The table holds calculated layer spacing and band gap of 10 sheets that contain selenium. Method: r2SCAN+D3(BJ). Program: GPAW 26.7.0.

```
crystal                              form  layer spacing (Å)  band gap (eV)
TiSe2                parallel, Se over Se             6.6490            0.0
HgSnSe2                          2 layers             7.9733            0.0
GaIn2SeS3                        2 layers            12.8225            0.0
BiSbSe3                          3 layers             9.7308            0.5
Bi2Te2Se          turned 180°, Te over Se            11.2526            0.8
SnSe2                parallel, Se over Sn             6.3633            0.9
GaInSe2              parallel, Se over Ga             8.3061            1.5
Ga2In2SeS3                       2 layers             8.0811            1.9
Al2SeS               parallel, Se over Al             8.0880            2.0
GaSe        turned 180°, Se over a hollow             8.0241            2.1
```

The layer spacing varies without clear relation to the band gap.